The change in volume per atom and distance to the site's neighbours of point defects in crystals that contain beryllium

The table below lists the change in volume per atom and distance to the site's neighbours of 15 point defects in crystals that contain beryllium, as calculated with MACE-MPA-0 in MACE.

| crystal | crystal structure | defect | change in volume (%) | mean distance to neighbours (Å) |
|---|---|---|---|---|
| Zn5BeO6 | P31m | 20% B | −11.695 | 1.50 |
| Be2AlGaIr4 | R-3m | Si-doped, cell of 32 atoms | −0.511 | 2.48 |
| Ca2Be4As3P | Cm | Te-doped, cell of 50 atoms | 1.043 | 2.56 |
| BeCd2HgSe4 | Pmm2 | Bi-doped, cell of 32 atoms | 1.815 | 2.74 |
| Mg2BeCd2Te5 | R3m | 20% As | −1.552 | 2.69 |
| BeGeP2 | I-42d | Al-doped, cell of 32 atoms | 1.622 | 2.35 |
| ZnBe3Te4 | R3m | Al-doped, cell of 32 atoms | 1.069 | 2.64 |
| ZnBeTe2 | I-42d | B-doped, cell of 32 atoms | −2.818 | 2.40 |
| BeAu | P2_13 | Ga-doped, cell of 32 atoms | −0.420 | 2.62 |
| BeCd3SeS3 | R3m | Cl-doped, cell of 32 atoms | −0.343 | 2.22 |
| Be2Cu | cubic Laves | 6.25% Pd | 1.035 | 2.52 |
| Be5SO4 | R3m | Se-doped, cell of 40 atoms | 1.073 | 2.16 |
| Zn3Be2Te3Se2 | R3m | Sb-doped, cell of 30 atoms | −0.388 | 2.60 |
| ZnBeO2 | I-42d | Cu-doped, cell of 32 atoms | 3.554 | 1.96 |
| NaBeAs | P6_3/mmc | B-doped, cell of 24 atoms | −2.696 | 2.11 |

Of all the crystals listed, Bi-doped BeCd2HgSe4 has the largest distance to the site's neighbours (2.74 Å) and Zn5BeO6 with 20% B the smallest (1.50 Å). In this table, distance to the site's neighbours and change in volume per atom show no clear relation to each other. The mean distance to the site's neighbours is 1.87 Å for the 3 crystals that contain oxygen and 2.49 Å for the rest of the table.